Point defects in crystals that contain rhodium, defect formation energy, maximum shift of a host atom and density of states near the Fermi level

The table gives defect formation energy, maximum shift of a host atom and density of states near the Fermi level for 6 point defects in crystals that contain rhodium, calculated with r2SCAN in the unnamed plane-wave code.

```
crystal   crystal structure                               defect  defect formation energy (eV)  max. shift of a host atom (Å)  DOS within 0.4 eV of the Fermi level (states/eV per atom)
RhGe                   Pnma  Rh-on-Ge antisite, cell of 32 atoms                         3.883                          0.158                                                      0.478
ThRhSi3                I4mm  Si-on-Rh antisite, cell of 25 atoms                         4.253                          0.121                                                      0.428
Al3Rh2Ru             P4/mmm     B interstitial, cell of 25 atoms                         2.264                          0.488                                                      0.235
CuRh2Se4             spinel  Rh-on-Cu antisite, cell of 28 atoms                         0.219                          0.021                                                      0.466
Pd2Rh             CdI2 type  Rh-on-Pd antisite, cell of 27 atoms                        −0.096                          0.033                                                      1.639
Rh                      fcc         Rh vacancy, cell of 26 atoms                         2.160                          0.034                                                      1.408
```

Defect formation energy and maximum shift of a host atom tend to rise together in this table. An exception is the Si-on-Rh antisite in ThRhSi3. Its defect formation energy, 4.253 eV, is higher than that of the B interstitial in Al3Rh2Ru, 2.264 eV, but its maximum shift of a host atom, 0.121 Å, is smaller than the 0.488 Å of the B interstitial in Al3Rh2Ru. At the ends of the maximum shift of a host atom range stand the Rh-on-Cu antisite in CuRh2Se4, with 0.021 Å, and the B interstitial in Al3Rh2Ru, with 0.488 Å.

Neutral defects only. Their energies are for atoms exchanged with the pure elements.